The table below contains 8 crystals that contain zirconium, together with their density and transverse speed of sound as calculated in SevenNet 0.13.0 with SevenNet-l3i5.

\begin{tabular}{lrrr}
\hline
crystal & structure & density (g/cm³) & transverse speed of sound (km/s) \\
\hline
ZrSiO4 & Cmmm & 4.76 & 5.0 \\
Mg2ZrTiO6 & P4/mmm & 3.71 & 4.3 \\
Zr2VN3 & Immm & 6.78 & 3.9 \\
BaSrZr2O6 & Pmn2\_1 & 5.62 & 3.7 \\
ZrMo3CN3 & P3m1 & 8.33 & 3.6 \\
Mg4ZrHfO8 & C2/m & 4.84 & 3.5 \\
ZrAlWC & P3m1 & 8.61 & 2.5 \\
Zr3Hf3O2 & P321 & 9.74 & 2.2 \\
\hline
\end{tabular}

Crystals with a higher transverse speed of sound tend to have a lower density. An exception is found in Zr2VN3 and Mg4ZrHfO8: although the transverse speed of sound of Zr2VN3 is higher (3.9 km/s against 3.5 km/s), its density is higher than that of Mg4ZrHfO8 (6.78 g/cm³ against 4.84 g/cm³). The highest density in the table belongs to Zr3Hf3O2, at 9.74 g/cm³, and the lowest to Mg2ZrTiO6, at 3.71 g/cm³. The 5 crystals that contain oxygen have a mean density of 5.73 g/cm³, while the others have a mean of 7.91 g/cm³.